I ran PBE+D3(BJ) calculations in VASP for 7 crystals of space group Pm, and the table collects the resulting mean nearest-neighbour distance, formation energy and density. The mean atomic mass in the table is not a calculated result. It follows directly from the formula.

| crystal | mean atomic mass (u) | mean nearest-neighbour distance (Å) | formation energy (eV/atom) | density (g/cm³) |
|---|---|---|---|---|
| GeSnSe3S | 76.72 | 2.59 | -0.274 | 5.51 |
| WMo3Se3S5 | 72.41 | 2.43 | -0.862 | 6.59 |
| Zr2TeSe2S | 83.34 | 2.65 | -1.294 | 5.49 |
| Re2Mo2Se3S5 | 80.13 | 2.42 | -0.586 | 7.44 |
| HfSn3Se3S5 | 77.65 | 2.60 | -0.715 | 5.46 |
| Ti3MoTe3Se4S | 80.86 | 2.55 | -0.774 | 6.21 |
| ZrHfSe2S2 | 81.96 | 2.58 | -1.507 | 5.88 |

The largest mean nearest-neighbour distance in the table belongs to Zr2TeSe2S (2.65 Å), and the smallest to Re2Mo2Se3S5 (2.42 Å). On the whole, the mean nearest-neighbour distance goes down as the density goes up: where the density is higher, the mean nearest-neighbour distance is usually smaller. Zr2TeSe2S goes against this. Its density is higher than that of HfSn3Se3S5 (5.49 g/cm³ against 5.46 g/cm³), yet its mean nearest-neighbour distance is larger (2.65 Å against 2.60 Å).